# Crystals that contain tellurium: degree of spin polarisation near the Fermi level, density of states near the Fermi level and net spin moment per atom

What follows is a table of degree of spin polarisation near the Fermi level, density of states near the Fermi level and net spin moment per atom for 7 crystals that contain tellurium, computed with rVV10 in VASP. The mean atomic mass is not a result of the calculations. It follows directly from the formula.

| crystal | structure | degree of spin polarisation (%) | mean atomic mass (u) | DOS within 0.2 eV of the Fermi level (states/eV per atom) | net moment per atom (μB) |
|---|---|---|---|---|---|
| FeTe | P4/nmm | 28.6 | 92 | 0.666 | 1.0 |
| Mn2Pb2Te5 | P-3m1 | 68.3 | 129 | 0.371 | 0.9 |
| Cr2Pb2Te5 | P-3m1 | 62.7 | 128 | 0.299 | 0.7 |
| Re2TeS3 | P3m1 | 8.3 | 99 | 0.777 | 0.1 |
| TiHgSnTe4 | R3m | 53.8 | 125 | 0.544 | 0.1 |
| TiCdSnTe4 | R3m | 58.5 | 113 | 0.509 | 0.1 |
| TaReTeSe3 | P3m1 | 9.7 | 122 | 0.766 | 0.0 |

Of the crystals in the table, Re2TeS3 has the highest density of states near the Fermi level (0.777 states/eV per atom) and Cr2Pb2Te5 the lowest density of states near the Fermi level (0.299 states/eV per atom). The degree of spin polarisation near the Fermi level and the density of states near the Fermi level mostly move in opposite directions here, with a higher degree of spin polarisation near the Fermi level usually meaning a lower density of states near the Fermi level. The tendency does not hold for Mn2Pb2Te5 and Cr2Pb2Te5. Although Mn2Pb2Te5 has a higher degree of spin polarisation near the Fermi level (68.3 % against 62.7 %), its density of states near the Fermi level (0.371 states/eV per atom) is higher than that of Cr2Pb2Te5 (0.299 states/eV per atom). Keep in mind that calculations like these don't tell us whether all of these crystals can actually be made. Some of them exist only on paper.